A table of bulk modulus and minimum optical phonon frequency for crystals that contain oxygen

For 10 crystals that contain oxygen, the bulk modulus and minimum optical phonon frequency given below were calculated with MACE-MPA-0 in MACE.

| crystal | structure | bulk modulus (GPa) | min. optical phonon at Γ (cm⁻¹) |
|---|---|---|---|
| MgCr4O8 | F-43m | 108.3 | 117.2 |
| PbSb2O6 | R-3m | 102.1 | 35.6 |
| SnPbO3 | cubic perovskite | 148.3 | -113.0 |
| AuAsO2 | R-3m | 88.8 | -161.6 |
| ScInAg2O4 | P-3m1 | 107.4 | 34.0 |
| VInCd2O6 | C2/m | 160.5 | 46.5 |
| LaLu2AlO6 | Pmn2_1 | 123.0 | 38.1 |
| HfZn2GeO6 | R3 | 164.7 | 48.2 |
| NbTlO4 | Cmmm | 131.3 | -132.4 |
| ScTaSn2O6 | Amm2 | 91.0 | 52.8 |

MgCr4O8 has the highest minimum optical phonon frequency in the table, at 117.2 cm⁻¹, and AuAsO2 the lowest, at -161.6 cm⁻¹. Knowing the bulk modulus of a crystal in this set says little about its minimum optical phonon frequency.

In the table of phonon frequencies, a negative value marks an imaginary frequency, which shows that the structure is not stable in this form.